# Data set: crystals of space group I4mm and their Poisson's ratio, elastic constant C44 and basal-plane product of resistivity and mean free path

Each row of the table is one of 9 crystals of space group I4mm. The columns give Poisson's ratio, elastic constant C44 and basal-plane product of resistivity and mean free path, calculated with PBEsol and the unnamed program.

| crystal | Poisson's ratio | C44 (GPa) | basal-plane product of resistivity and mean free path (×10⁻¹⁶ Ω m²) |
|---|---|---|---|
| NbVMo | 0.3989 | 26.72 | 5.6 |
| SrMg2ZnIn | 0.3482 | 27.48 | 10.1 |
| SrPdGe3 | 0.3180 | 38.68 | 13.7 |
| SrNiGe3 | 0.2742 | 51.22 | 14.0 |
| InNiCu | 0.4071 | 69.51 | 7.9 |
| AlNiPt | 0.3395 | 116.21 | 9.6 |
| TaNbMoC3 | 0.2438 | 155.98 | 6.7 |
| Ti2NbCN2 | 0.2259 | 162.26 | 6.2 |
| MoSiGe | 0.1696 | 182.01 | 62.1 |

Of all the crystals, InNiCu has the highest Poisson's ratio, with 0.4071. At the other end stands MoSiGe, with 0.1696. A tendency appears when we sort by the Poisson's ratio. As the Poisson's ratio becomes higher, the elastic constant C44 mostly becomes lower. An exception to the trend: InNiCu has a higher Poisson's ratio than SrMg2ZnIn (0.4071 against 0.3482), but a higher elastic constant C44 (69.51 GPa against 27.48 GPa).